# Calculated density and volume per atom of crystals of space group P6/mmm

We report the density and volume per atom of 9 crystals of space group P6/mmm. The values were obtained from PET-OMat-S calculations in UPET 0.3.1. The column for mean atomic mass is derived from the formula, not from the calculations.

```
crystal    density (g/cm³)  mean atomic mass (u)  volume per atom (Å³)
VAl2                   3.9                 34.97                 14.81
LaZn3Si2               5.8                 65.20                 18.58
CsW3O9                 7.2                 63.72                 14.74
KIn9Ni2                6.6                 99.16                 24.94
BaAl9Fe2               3.7                 40.99                 18.41
LaDyRu6C4             10.3                 79.66                 12.86
Ga2AuBi3              10.1                160.56                 26.28
CoSi2                  5.0                 38.37                 12.79
MgCo6Ge6               7.9                 62.59                 13.22
```

Crystals with a higher mean atomic mass tend to have a higher density as well. The tendency does not hold for LaZn3Si2 and MgCo6Ge6. Although LaZn3Si2 has a higher mean atomic mass, 65.20 u compared with 62.59 u, its density of 5.8 g/cm³ is lower than the 7.9 g/cm³ of MgCo6Ge6.

The lower density of LaZn3Si2 relative to MgCo6Ge6 arises despite its heavier atoms. It follows from the larger space each atom occupies. The volume per atom is 18.58 Å³ for LaZn3Si2, compared with 13.22 Å³ for MgCo6Ge6. As density equals mean atomic mass over volume per atom, this explains the result. The highest density in the table belongs to LaDyRu6C4, at 10.3 g/cm³, and the lowest density to BaAl9Fe2, at 3.7 g/cm³.